We computed the mean nearest-neighbour distance and minimum direct gap of 11 sheets that contain antimony at the PBE level in GPAW, and the table gathers the values.

```
crystal,mean nearest-neighbour distance (Å),minimum direct gap (eV)
InBi2SbTe6,3.0232,0.875
YGeSbTe4,2.9964,0.750
InSbTe3,2.9783,1.030
GaBi2SbTe6,2.9514,0.645
Sb4Te3Se2S,2.8987,0.942
GeSb2Te2S2,2.8238,0.341
InSbSe3,2.7884,1.237
Bi3SbS6,2.7171,1.230
InSbS3,2.6557,1.487
SbAsS3,2.6246,1.165
Sb2SeS2,2.5026,1.864
```

The mean nearest-neighbour distance ranges from 2.5026 Å for Sb2SeS2 to 3.0232 Å for InBi2SbTe6. Crystals with a larger minimum direct gap mostly show a smaller mean nearest-neighbour distance, although not every pair need follow this. The trend does not hold for InBi2SbTe6 and GeSb2Te2S2. Although the minimum direct gap of InBi2SbTe6 is larger (0.875 eV versus 0.341 eV), its mean nearest-neighbour distance (3.0232 Å) is larger than that of GeSb2Te2S2 (2.8238 Å).